Calculated minimum direct gap and ionisation energy for sheets that contain magnesium

This table collects 9 sheets that contain magnesium. Their minimum direct gap and ionisation energy were calculated with VASP 6.6.1 at the HSE06 level. The structures used here were relaxed beforehand with PBE+D3(BJ).

```
crystal,form,minimum direct gap (eV),ionisation energy (eV)
MgI2,"parallel, I over Mg",4.9,7.0
Mg2BrCl3,single layer,6.9,8.8
MgGeBr6,2 layers,2.6,7.9
MgCdBr2Cl2,single layer,5.0,8.1
MgCdCl4,2 layers,5.6,8.8
MgBr2,2 layers,5.9,8.2
MgSbSe3,single layer,2.0,6.5
MgZnH4O4,2 layers,4.1,5.1
MgZnCl4,single layer,6.2,8.9
```

- On the whole, ionisation energy and minimum direct gap rise together here: a higher ionisation energy usually comes with a larger minimum direct gap.
- One exception is MgGeBr6. Its ionisation energy is higher than that of MgI2 (7.9 eV against 7.0 eV), yet its minimum direct gap is smaller (2.6 eV against 4.9 eV).
- Of all entries, MgSbSe3 has the smallest minimum direct gap and Mg2BrCl3 the largest, at 2.0 eV and 6.9 eV respectively.
- Of the crystals in the table, 4 contain chlorine. Their mean minimum direct gap is 5.9 eV, while the rest average 3.9 eV.